The table below lists the density, effective hole mass and lattice parameter c of 6 crystals of space group C2. All values were calculated with vdW-DF-cx in SIESTA 5.4.2.

| crystal | density (g/cm³) | hole mass (mₑ) | c (Å) |
|---|---|---|---|
| BiSbBr6 | 4.791 | 2.2 | 6.8384 |
| GeC2O6 | 3.957 | 2.0 | 4.9025 |
| LuScSi2O7 | 4.883 | 2.7 | 4.6913 |
| Cd4P6ICl | 4.894 | 0.5 | 7.4508 |
| BaCa3Pd2O6 | 5.490 | 1.9 | 5.2518 |
| TiMnIr2Br12 | 5.628 | 1.5 | 6.4032 |

Comparing any two crystals in the table, the one with the larger effective hole mass will usually have the smaller lattice parameter c. This is a general pattern rather than a rule without exceptions. We can see an exception when we compare BiSbBr6 with BaCa3Pd2O6. BiSbBr6 has the larger effective hole mass (2.2 mₑ against 1.9 mₑ), and yet its lattice parameter c of 6.8384 Å is larger than the 5.2518 Å of BaCa3Pd2O6. Among these crystals, the effective hole mass is largest for LuScSi2O7, where it reaches 2.7 mₑ. It is smallest for Cd4P6ICl, at 0.5 mₑ. If we pick out the 3 crystals that contain oxygen, their mean effective hole mass comes to 2.2 mₑ. The others have a mean effective hole mass of 1.4 mₑ. It is worth keeping in mind that these calculations do not show whether every crystal here can be made. Some are known only on paper.